**Computed net spin moment per atom and density of states near the Fermi level for crystals of space group I4/mmm**

We report here the net spin moment per atom and density of states near the Fermi level of 10 crystals of space group I4/mmm, as calculated at the PBE level in the unnamed plane-wave code.

| crystal | net moment per atom (μB) | DOS within 0.2 eV of the Fermi level (states/eV per atom) |
|---|---|---|
| LaMnBiAs | 0.0 | 1.1 |
| TiAl2Rh | 0.3 | 0.8 |
| FeNi3 | 1.2 | 1.0 |
| TiAl2Ni | 0.3 | 1.0 |
| Nb4VN5 | 0.1 | 0.5 |
| KMn2As2 | 0.8 | 0.7 |
| Sr2RuO4 | 0.0 | 0.5 |
| FeNi2 | 1.3 | 0.8 |
| KCr2As2 | 1.0 | 0.4 |
| KFe2As2 | 0.3 | 0.8 |

Separating the table into the 3 crystals that contain nickel and the others gives mean net spin moments per atom of 0.9 μB and 0.4 μB respectively. We find no evident correlation between the net spin moment per atom and the density of states near the Fermi level across these crystals.